## Crystals that contain tantalum: calculated minimum direct gaps

Calculated values of the minimum direct gaps are reported for 13 crystals that contain tantalum. SIESTA 5.4.2 was used throughout, with PW91 as the method. The atomic positions and cell parameters had been optimized with PBEsol before these calculations were performed. The mean atomic mass is included for reference and is derived from the chemical formula rather than from the calculations.

| crystal | structure | minimum direct gap (eV) | mean atomic mass (u) |
|---|---|---|---|
| Ta2S5 | Pmmn | 0.94 | 74.6 |
| Ba2LaTaO6 | C2/m | 3.74 | 69.1 |
| LaTaO4 | Cmc2_1 | 3.44 | 64.0 |
| Ta2O5 | Pmm2 | 2.62 | 63.1 |
| ScTaO4 | Cmc2_1 | 3.41 | 48.3 |
| RbLiTaNbO6 | R3m | 2.46 | 46.2 |
| TaAlO4 | Cmc2_1 | 3.22 | 45.3 |
| K2TaNbO6 | R3m | 1.95 | 44.8 |
| TaVO5 | Pm | 1.32 | 44.6 |
| LaTaSi2O8 | I-4m2 | 3.17 | 42.0 |
| NaLiTaNbO6 | R3 | 3.12 | 40.0 |
| Li2TaNbO6 | C2 | 3.81 | 38.4 |
| Li2TaNbO6 | R3 | 3.50 | 38.4 |

The minimum direct gap ranges from 0.94 eV for Ta2S5 to 3.81 eV for Li2TaNbO6 (C2). The minimum direct gap does not vary in any systematic way with the mean atomic mass for these crystals. Although TaAlO4 and TaVO5 have nearly equal values of the mean atomic mass, 45.3 u and 44.6 u, the minimum direct gap is 3.22 eV for TaAlO4 and 1.32 eV for TaVO5.